Calculated effective electron mass and formation energy of crystals that contain strontium

Effective electron mass and formation energy, calculated with PBEsol in GPAW, for 9 crystals that contain strontium. Values are below. Mean atomic mass here is a formula value, not an output of the runs.

```
crystal     structure  mean atomic mass (u)  electron mass (mₑ)  formation energy (eV/atom)
Sr3MgHF7         Amm2                 35.10               1.455                       -3.33
Sr2ZrTiO6       Fm-3m                 41.03               0.574                       -3.29
SrSnF4           R-3m                 47.05               0.609                       -3.06
BaSrTiPbO6         Cm                 57.60               0.399                       -2.47
Sr4Cl5F3        P-43m                 48.73               0.440                       -2.92
BaSrZrTiO6        I-4                 46.00               0.656                       -3.28
Na2SrSiS4       P-42c                 36.24               0.422                       -1.20
Sr2HfSnO6        Pmna                 56.84               0.392                       -2.87
Sr2ZrHfO6        P4mm                 54.09               0.568                       -3.36
```

- Na2SrSiS4 has the highest formation energy in the table, -1.20 eV/atom. Sr2ZrHfO6 has the lowest, -3.36 eV/atom.
- Crystals with a larger effective electron mass mostly have a lower formation energy. Not without exceptions.
- BaSrZrTiO6 and Sr2ZrHfO6 go against this. Effective electron mass: 0.656 mₑ for BaSrZrTiO6, 0.568 mₑ for Sr2ZrHfO6. Formation energy: -3.28 eV/atom for BaSrZrTiO6, -3.36 eV/atom for Sr2ZrHfO6. So BaSrZrTiO6 has the larger effective electron mass but the higher formation energy.
- Of these crystals, 3 contain zirconium. Their formation energies average -3.31 eV/atom, against -2.64 eV/atom for the others.